Transverse speed of sound, band gap and volume per atom of crystals that contain aluminium

Below are 13 crystals that contain aluminium. For each one the transverse speed of sound, band gap and volume per atom were calculated with PBE, using the unnamed code.

```
crystal,transverse speed of sound (km/s),band gap (eV),volume per atom (Å³)
ScAlP2 (P3m1),2.7,1.7,23.5
TiAlIr2 (P4/mmm),2.8,0.0,14.5
Al2PN (P-4m2),4.8,0.0,15.1
ScAlB2N4 (P-42m),4.7,2.2,9.0
Sr6AlGaN6 (P-6),2.9,0.5,19.5
AlInBiAs (R3m),2.0,0.0,31.3
YAlIn2 (P4/mmm),2.3,0.0,23.3
Al2O3 (Fdd2),5.4,4.3,8.6
YAlO3 (cubic perovskite),5.1,2.9,10.2
ZnAlGaSe4 (I-4),2.3,1.8,25.0
AlCuO2 (P6_3/mmc),4.0,1.8,10.2
ScAl2InO6 (R3),4.4,3.4,10.3
InAlN2 (P4/nmm),3.9,1.4,11.0
```

- The volume per atom and the transverse speed of sound mostly move in opposite ways. A crystal with a larger volume per atom usually has a lower transverse speed of sound.
- The trend has exceptions. One is Al2PN. Its volume per atom is 15.1 Å³, above the 10.2 Å³ of AlCuO2. But its transverse speed of sound, 4.8 km/s, is higher than the 4.0 km/s of AlCuO2.
- Split the table in two. The 4 crystals that contain oxygen have a mean transverse speed of sound of 4.7 km/s. The rest have 3.2 km/s.
- Al2O3 has the highest transverse speed of sound in the table, 5.4 km/s. The lowest transverse speed of sound belongs to AlInBiAs, with 2.0 km/s.

Measured volumes are usually slightly smaller than those from PBE. For this reason the calculated densities are slightly too low. A calculation like this does not show that a crystal can be made. Some of these crystals exist only on paper.